With the unnamed code, the substitution energy, density of states near the Fermi level and change in volume per atom were computed at the PBE level for 8 gallium-doped crystals, which are collected in the following table.

| crystal | crystal structure | defect | substitution energy (eV) | DOS within 0.4 eV of the Fermi level (states/eV per atom) | change in volume (%) |
|---|---|---|---|---|---|
| Si2GeSn | R3m | Ga-doped, cell of 28 atoms | −0.390 | 0.12 | −1.98 |
| W3MoSi8 | Cmmm | Ga-doped, cell of 36 atoms | 0.570 | 0.16 | 0.49 |
| TaW3Si8 | I4/mmm | Ga-doped, cell of 24 atoms | 0.677 | 0.26 | 0.83 |
| NiSi | Pnma | Ga-doped, cell of 32 atoms | 0.235 | 0.29 | 0.76 |
| ScHf3Al12 | P4mm | Ga-doped, cell of 32 atoms | 0.045 | 0.29 | −0.05 |
| CuPdSi2Ge2 | R3m | Ga-doped, cell of 24 atoms | −0.617 | 0.34 | 0.42 |
| Zn2Al5 | C2/m | Ga-doped, +1.5% biaxial strain in the (001) plane, cell of 35 atoms | −0.023 | 0.37 | 0.17 |
| ZrSi2 | Fddd | Ga-doped, cell of 36 atoms | 0.461 | 0.38 | 0.60 |

At the upper end of the range of change in volume per atom lies Ga-doped TaW3Si8 with 0.83 %. At the lower end lies Ga-doped Si2GeSn with −1.98 %. A tendency is seen for the substitution energy to be higher where the change in volume per atom is larger. An exception to this tendency is Ga-doped NiSi: its change in volume per atom is larger than that of Ga-doped W3MoSi8 (0.76 % against 0.49 %), yet its substitution energy is lower (0.235 eV against 0.570 eV). All defects are treated as neutral. Their energies refer to atoms exchanged with the pure elements.